### Calculated band gap, formation energy and effective electron mass of crystals of space group Pm that contain nitrogen

The band gap, formation energy and effective electron mass given here for 17 crystals of space group Pm that contain nitrogen are calculated values, obtained with PBE in the unnamed code.

| crystal | band gap (eV) | formation energy (eV/atom) | electron mass (mₑ) |
|---|---|---|---|
| ZnAl6SiN8 | 3.374 | -1.2034 | 0.298 |
| ZrSi5N8 | 2.602 | -0.9898 | 1.086 |
| YAlGa2N4 | 1.642 | -0.8099 | 0.217 |
| Y2ScIn3N6 | 0.828 | -0.6991 | 0.289 |
| Si3Ge2SnN8 | 2.368 | -0.3875 | 0.355 |
| SiGe3Sn2N8 | 1.215 | 0.0261 | 0.213 |
| HfSi4GeN8 | 2.685 | -0.8622 | 0.505 |
| Ge5SnN8 | 1.294 | 0.0962 | 0.199 |
| Si5PbN8 | 1.535 | -0.5481 | 0.559 |
| V3Bi3N8 | 0.337 | 0.0204 | 0.854 |
| Al2GaBN4 | 3.182 | -0.8927 | 0.315 |
| ZrSn2N4 | 0.673 | -0.2214 | 0.223 |
| Si2GeSn3N8 | 1.145 | -0.0840 | 0.227 |
| SiGeSn4N8 | 0.661 | 0.1242 | 0.160 |
| Si2Ge3SnN8 | 1.960 | -0.2154 | 0.292 |
| HfSi5N8 | 2.874 | -1.0093 | 0.917 |
| GaIn2BN4 | 0.464 | 0.0632 | 0.100 |

A larger band gap is in general accompanied by a lower formation energy. An exception is formed by Ge5SnN8 and ZrSn2N4: Ge5SnN8 has the larger band gap (1.294 eV against 0.673 eV), yet its formation energy is higher (0.0962 eV/atom against -0.2214 eV/atom). A further exception is formed by Si2Ge3SnN8 and Y2ScIn3N6: Si2Ge3SnN8 has the larger band gap of the two (1.960 eV against 0.828 eV), yet its formation energy is higher than that of Y2ScIn3N6 (-0.2154 eV/atom against -0.6991 eV/atom). Crystals that contain aluminium, 3 in number, average -0.9687 eV/atom in formation energy, while the remaining crystals average -0.3348 eV/atom.